Nitrogen vacancies: outward shift of the neighbours and maximum shift of a host atom

This memo reports outward shift of the neighbours and maximum shift of a host atom for 12 nitrogen vacancies. All values come from MACE-MPA-0 calculations in MACE.

```
crystal     crystal structure                                                     defect  mean outward shift of neighbours (Å)  max. shift of a host atom (Å)
YInN2                    R-3m                                N vacancy, cell of 27 atoms                                   0.0                          0.083
Sc3AlN4                P4/mmm                 N vacancy (next to 6 Sc), cell of 31 atoms                                   0.1                          0.114
GaN               zinc blende                                N vacancy, cell of 31 atoms                                  -0.1                          0.116
LiPN2                   I-42d                                N vacancy, cell of 31 atoms                                  -0.1                          0.120
InN                  wurtzite                                N vacancy, cell of 35 atoms                                  -0.1                          0.128
Mg3H3N                  Pm-3m                                N vacancy, cell of 55 atoms                                   0.1                          0.144
Zr3Si3N8                   R3                 N vacancy (next to 3 Si), cell of 27 atoms                                   0.0                          0.169
InAlN2                   P3m1        N vacancy (next to 1 Al and 3 In), cell of 35 atoms                                  -0.1                          0.280
Ga3In2N5                   C2                  N vacancy (site 1 of 3), cell of 29 atoms                                  -0.1                          0.355
Al2PN                     R3m                                N vacancy, cell of 27 atoms                                   0.0                          0.462
AlGa2In3N6                 Cm  N vacancy (next to 1 Al, 2 Ga and 1 In), cell of 35 atoms                                   0.1                          0.743
ZnSnN2                  P-6m2        N vacancy (next to 2 Sn and 3 Zn), cell of 31 atoms                                   0.0                          0.870
```

At 0.870 Å, the maximum shift of a host atom of the N vacancy in ZnSnN2 is the largest in the set. The N vacancy in YInN2 has the smallest, 0.083 Å. We see no clear trend linking the outward shift of the neighbours to the maximum shift of a host atom in these data.